# Numerical results for crystals of space group I4/mmm: net spin moment per atom and mean nearest-neighbour distance

Calculations with PBE in GPAW 26.7.0 gave the net spin moment per atom and mean nearest-neighbour distance of 9 crystals of space group I4/mmm, which the table reports. Unlike the other columns, the mean atomic mass comes directly from the formula.

```
crystal   net moment per atom (μB)  mean atomic mass (u)  mean nearest-neighbour distance (Å)
Mn                            0.00                  54.9                               2.5148
VFe2Sn                        0.00                  70.3                               2.6087
Fe2PdPt                       1.67                 103.3                               2.6910
CrN                           0.00                  33.0                               2.0596
CaCo2P2                       0.23                  44.0                               2.3946
HfCr2N3                       0.93                  54.1                               2.0648
Ga2Fe9Ge                      1.52                  59.6                               2.4941
MnFe3Ni4                      1.67                  57.2                               2.5304
CsNi2Se2                      0.28                  81.6                               2.6475
```

In the table, the mean nearest-neighbour distance of Fe2PdPt (2.6910 Å) is the largest, and that of CrN (2.0596 Å) the smallest. Crystals with a higher mean atomic mass tend to have a larger mean nearest-neighbour distance. The tendency does not hold for HfCr2N3 compared with CaCo2P2. Although the mean atomic mass of HfCr2N3 is higher, at 54.1 u against 44.0 u, its mean nearest-neighbour distance of 2.0648 Å is smaller than the 2.3946 Å of CaCo2P2.